### Computed degree of spin polarisation near the Fermi level and bulk modulus for crystals that contain nickel

Here are the degree of spin polarisation near the Fermi level and bulk modulus of 10 crystals that contain nickel. None of these values is taken from experiment: each comes from my own PBE calculation in VASP.

\begin{tabular}{lrr}
\hline
crystal & degree of spin polarisation (\%) & bulk modulus (GPa) \\
\hline
NiBiO3 (R3c) & 3.4 & 123 \\
TaNiO4 (Cmmm) & 25.3 & 138 \\
Al2CoNi (I4/mmm) & 15.3 & 162 \\
NiPd (P4/mmm) & 77.0 & 176 \\
Ni2Pd (CdI2 type) & 77.2 & 180 \\
AlNi3 (Cu3Au type) & 46.3 & 180 \\
CoNiPd (I4mm) & 69.1 & 186 \\
FeNi2Si (Heusler) & 41.3 & 190 \\
Fe2Co2NiPt (P4/mmm) & 65.6 & 197 \\
Ni2CuIr (Pmmm) & 6.2 & 209 \\
\hline
\end{tabular}

No clear tendency links the degree of spin polarisation near the Fermi level to the bulk modulus among these crystals.